# Computed density of states near the Fermi level and work function of films with (100) faces

Here we look at 14 films with (100) faces. For each one the table gives density of states near the Fermi level and work function, calculated with WC using GPAW 26.7.0. These results rest on structures relaxed with PBE, which is another method than the one used here.

```
crystal          crystal structure                    film  DOS within 0.2 eV of the Fermi level (states/eV per atom)  work function (eV)
Au5Pt(100)                    C2/m                  21.2 Å                                                       0.38                5.32
InBi(100)                   P4/nmm                  14.9 Å                                                       0.44                4.12
Ti2SiGe(100)                  C2/m                   4.4 Å                                                       0.50                3.69
TiSi(100)                     Pnma                  13.1 Å                                                       0.55                2.95
NiIrSiGe(100)               Pmn2_1                   3.5 Å                                                       0.56                4.71
HfSiTe(100)                 P4/nmm                   9.1 Å                                                       0.56                4.25
WMoSi4(100)                   C2/m                   7.9 Å                                                       0.56                4.49
WSi2(100)                   I4/mmm                   8.1 Å                                                       0.57                5.02
Zr2TiTaSi4(100)                  –  8 Å, Ta at the surface                                                       0.63                3.92
LiCoAs(100)                 P4/nmm                   9.4 Å                                                       0.65                4.24
CoNiSiGe(100)                 P2_1                   4.6 Å                                                       0.67                4.68
IrMo(100)                     Pmma                  13.4 Å                                                       0.78                4.87
ZrTe(100)                     Pnma                  11.1 Å                                                       0.81                4.59
NbMo(100)                     Cmmm                   9.7 Å                                                       1.33                3.80
```

The highest density of states near the Fermi level in this set belongs to NbMo(100), and the lowest density of states near the Fermi level belongs to Au5Pt(100). Their values are 1.33 states/eV per atom and 0.38 states/eV per atom. Knowing the work function of a crystal here tells us little about its density of states near the Fermi level. The two are not clearly related. It helps to look at a subset. Among the crystals, 3 contain molybdenum. Their mean density of states near the Fermi level is 0.89 states/eV per atom, against 0.57 states/eV per atom for the remaining ones.